The rows hold 12 crystals of three elements. Their density and volume per atom are calculated values, obtained with r2SCAN in VASP. Unlike the other values, mean atomic mass is taken directly from the formula.

```
crystal                    density (g/cm³)  volume per atom (Å³)  mean atomic mass (u)
TaReSi (Ima2)                        14.66                 14.92                131.75
LuGa3Te4 (I422)                       7.00                 26.53                111.82
GaIn2Sb3 (I-4m2)                      5.56                 33.08                110.77
GdRh3B (Pm-3m)                       10.70                 14.80                 95.36
In2CdSe4 (P-42m)                      5.32                 29.34                 93.99
Ta3NbN4 (C2)                         13.25                 10.83                 86.47
La3VO6 (P-62m)                        4.65                 20.13                 56.37
CdSnO3 (R-3)                          7.07                 13.11                 55.82
Ni3Si2Ge (Pm)                         7.09                 11.90                 50.81
CrGe2S3 (Immm)                        4.40                 18.44                 48.91
ZrTiSi4 (F222)                        4.53                 15.36                 41.91
NaMnF3 (cubic perovskite)             3.17                 14.12                 26.98
```

Mean atomic mass and density go together, as a rule. A higher mean atomic mass mostly comes with a higher density. Exceptions exist. Take LuGa3Te4: its mean atomic mass, 111.82 u, is higher than that of Ta3NbN4, 86.47 u. Yet its density, 7.00 g/cm³, is lower than that of Ta3NbN4, 13.25 g/cm³. Heavier atoms, yet lower density: this holds for LuGa3Te4 compared with Ta3NbN4 because its atoms take more room, 26.53 Å³ against 10.83 Å³. Density is mass per atom over volume per atom. In mean atomic mass, GdRh3B and In2CdSe4 are close, at 95.36 u and 93.99 u. In density they are far apart, at 10.70 g/cm³ and 5.32 g/cm³.